In this example we consider 8 point defects in crystals that contain nickel. For each of them the density of states near the Fermi level, maximum atomic spin moment, distance to the site's neighbours and change in volume per atom were calculated at the PBE level using VASP 6.6.1, and the results are collected in the following table.

```
crystal     crystal structure                                            defect  DOS within 0.4 eV of the Fermi level (states/eV per atom)  max. spin moment of an atom (μB)  mean distance to neighbours (Å)  change in volume (%)
Ni4CuAgSn2               R-3m                                          6.25% Mn                                                        0.6                               3.4                             2.86                  1.09
FeNiPt                   P3m1  11.1% Co, −1% biaxial strain in the (0001) plane                                                        1.0                               2.8                             2.61                 -0.12
Co2NiIr                  P3m1                                            25% Li                                                        1.1                               1.7                             2.60                  0.08
Co2NiSi6                P-3m1                                            25% Mn                                                        0.3                               1.4                             2.38                  1.36
LiNiO2               I4_1/amd                                            25% Ge                                                        0.3                               1.4                             1.93                  3.01
NiMoSi           half-Heusler                        Ge-doped, cell of 24 atoms                                                        1.0                               1.2                             2.47                  0.63
Ni3Pt              Cu3Au type                        Pd-doped, cell of 32 atoms                                                        1.5                               0.7                             2.59                 -0.10
AlNiCuRu                F-43m                        Pd-doped, cell of 32 atoms                                                        1.0                               0.5                             2.63                  1.29
```

The table suggests an inverse connection between change in volume per atom and density of states near the Fermi level. Crystals with a larger change in volume per atom usually show a lower density of states near the Fermi level. The trend does not hold for Co2NiIr with 25% Li and FeNiPt with 11.1% Co. Although the change in volume per atom of Co2NiIr with 25% Li is larger (0.08 % compared with -0.12 %), its density of states near the Fermi level of 1.1 states/eV per atom is higher than the 1.0 states/eV per atom of FeNiPt with 11.1% Co.